Crystals of two elements and their Fermi velocity and density of states near the Fermi level

Calculations with FLEUR at the LDA level furnish the Fermi velocity and density of states near the Fermi level of the 11 crystals of two elements collected in the following table. The crystal structures had previously been relaxed with PBEsol. It should be borne in mind that the mean atomic mass follows from the formula rather than from the calculations.

<table>
<tr><th>crystal</th><th>mean Fermi velocity (×10⁵ m/s)</th><th>DOS within 0.2 eV of the Fermi level (states/eV per atom)</th><th>mean atomic mass (u)</th></tr>
<tr><td>LuBi (rock salt)</td><td>7.51</td><td>0.15</td><td>192.0</td></tr>
<tr><td>InBi (P4/nmm)</td><td>6.63</td><td>0.30</td><td>161.9</td></tr>
<tr><td>TaMo (CsCl type)</td><td>8.19</td><td>0.58</td><td>138.4</td></tr>
<tr><td>TaGe (zinc blende)</td><td>3.77</td><td>0.84</td><td>126.8</td></tr>
<tr><td>PdRu (P4/mmm)</td><td>4.12</td><td>1.48</td><td>103.7</td></tr>
<tr><td>LaGe2 (P6/mmm)</td><td>5.30</td><td>0.70</td><td>94.7</td></tr>
<tr><td>Zr3Al (Cu3Au type)</td><td>3.39</td><td>0.73</td><td>75.2</td></tr>
<tr><td>AlRu (WC type)</td><td>6.13</td><td>0.53</td><td>64.0</td></tr>
<tr><td>NbS (WC type)</td><td>5.77</td><td>0.60</td><td>62.5</td></tr>
<tr><td>AlAs (NiAs type)</td><td>6.41</td><td>0.21</td><td>51.0</td></tr>
<tr><td>VH (rock salt)</td><td>3.14</td><td>0.78</td><td>26.0</td></tr>
</table>

The density of states near the Fermi level and the Fermi velocity broadly move in opposite directions: where the one is higher, the other is usually lower. The tendency does not hold for TaMo and AlAs. Although the density of states near the Fermi level of TaMo is higher (0.58 states/eV per atom as against 0.21 states/eV per atom), its Fermi velocity of 8.19 ×10⁵ m/s is higher than the 6.41 ×10⁵ m/s of AlAs. At 8.19 ×10⁵ m/s, the Fermi velocity of TaMo is the highest in the table, whereas that of VH, at 3.14 ×10⁵ m/s, is the lowest.